# Band gaps for a set of crystals that contain titanium

We calculated the band gaps for 11 crystals that contain titanium and collected the results in the table below. The method was PBEsol0, and the program was VASP. The structures used here came from an earlier relaxation with r2SCAN. We did not calculate the mean atomic mass. It came straight from the formula of each crystal.

```
crystal	structure	mean atomic mass (u)	band gap (eV)
MgTiO3	P4mm	24	5.4
TiO2	Pbcn	27	4.8
CaTiO3	cubic perovskite	27	4.0
BaTiAl2O6	P4/mmm	34	2.0
SrTiO3	cubic perovskite	37	3.9
Sr3ZrTi2O9	P4/mmm	40	4.0
BaTiO3	P4mm	47	3.9
BaTiO3	cubic perovskite	47	3.8
BaTi2PbO6	P4/mmm	54	3.8
TiSn3S8	R-3m	55	2.1
PbTiO3	cubic perovskite	61	3.4
```

The band gap was largest for MgTiO3 at 5.4 eV and smallest for BaTiAl2O6 at 2.0 eV. Next we compared the mean atomic mass with the band gap. Crystals with a higher mean atomic mass mostly had a smaller band gap, though not in every case. The trend did not hold for every pair. BaTiO3 (P4mm) had the higher mean atomic mass (47 u against 34 u), yet its band gap (3.9 eV) was larger than that of BaTiAl2O6 (2.0 eV). The band gap decreased steadily along the series CaTiO3 4.0 eV, SrTiO3 3.9 eV, BaTiO3 (cubic perovskite) 3.8 eV, where one element went down its group of the periodic table.